**Crystals of three elements: minimum direct gaps**

VASP calculations with r2SCAN give the minimum direct gaps of the 17 crystals of three elements listed here. All crystal structures had been relaxed with PBE prior to these calculations. The column of mean atomic mass follows directly from each formula.

| crystal | mean atomic mass (u) | minimum direct gap (eV) |
|---|---|---|
| SrCd2Sb2 (P-3m1) | 111.2 | 0.32 |
| MgCO3 (R-3c) | 16.9 | 6.29 |
| YGaO3 (C2/m) | 41.3 | 3.82 |
| ZnCd3Te4 (P-43m) | 114.1 | 1.15 |
| YSc5N6 (C2/m) | 33.1 | 0.70 |
| Sc6InN7 (Immm) | 34.5 | 0.90 |
| SnPbO3 (Amm2) | 74.8 | 2.51 |
| Si5GeSn2 (Pm) | 56.3 | 0.62 |
| Zr3Hf2O10 (R-3m) | 52.7 | 4.16 |
| MgZnO2 (P4/mmm) | 30.4 | 3.35 |
| MgCdS2 (P3m1) | 50.2 | 2.43 |
| Sc2InN3 (Immm) | 41.1 | 2.06 |
| Ru2SiGe (P2_1) | 75.7 | 0.36 |
| Li3VO4 (Pmn2_1) | 17.0 | 4.38 |
| W3MoO12 (P4) | 52.5 | 0.67 |
| Hf3Si3N8 (R3) | 52.3 | 3.18 |
| Al3InO6 (R-3) | 29.2 | 4.35 |

Extremes of minimum direct gap: MgCO3 at 6.29 eV and SrCd2Sb2 at 0.32 eV. Where the mean atomic mass is higher, the minimum direct gap is usually smaller.

An exception is Zr3Hf2O10: its mean atomic mass is higher than that of YSc5N6 (52.7 u against 33.1 u), yet its minimum direct gap is larger (4.16 eV against 0.70 eV). The mean minimum direct gap is 3.69 eV for the 8 crystals that contain oxygen and 1.30 eV for all others. Zr3Hf2O10 and W3MoO12 match closely in mean atomic mass, at 52.7 u and 52.5 u, yet their minimum direct gaps are 4.16 eV and 0.67 eV.